Volume per atom, longitudinal speed of sound and Young's modulus of crystals of space group Fmmm

For 10 crystals of space group Fmmm, the volume per atom, longitudinal speed of sound and Young's modulus given below were obtained from PET-MAD-S 1.6 calculations performed with UPET.

```
crystal     volume per atom (Å³)  longitudinal speed of sound (km/s)  Young's modulus (GPa)
Cs2Pt3S4                   27.56                               2.527                   29.0
Hf2Te2HF3                  23.44                               4.385                   90.5
Hf2Te2H3F                  22.09                               3.978                   69.8
W2S3O3                     18.81                               6.489                  160.1
AgSi4                      17.86                               5.571                   71.2
Nb2W3                      16.73                               4.468                  213.7
TaMo2                      16.40                               4.781                  220.4
Nb2F                       15.93                               5.830                  171.7
Ti8Si7Ge                   14.69                               6.585                  135.9
Sc2AlIn3N6                 11.50                               7.566                  319.5
```

- For most of the crystals, a higher Young's modulus goes together with a smaller volume per atom.
- An exception is Nb2W3: its Young's modulus (213.7 GPa) is higher than that of Ti8Si7Ge (135.9 GPa), yet its volume per atom (16.73 Å³) is larger than that of Ti8Si7Ge (14.69 Å³).
- The highest Young's modulus in the table is that of Sc2AlIn3N6, at 319.5 GPa, whereas Cs2Pt3S4, at 29.0 GPa, has the lowest.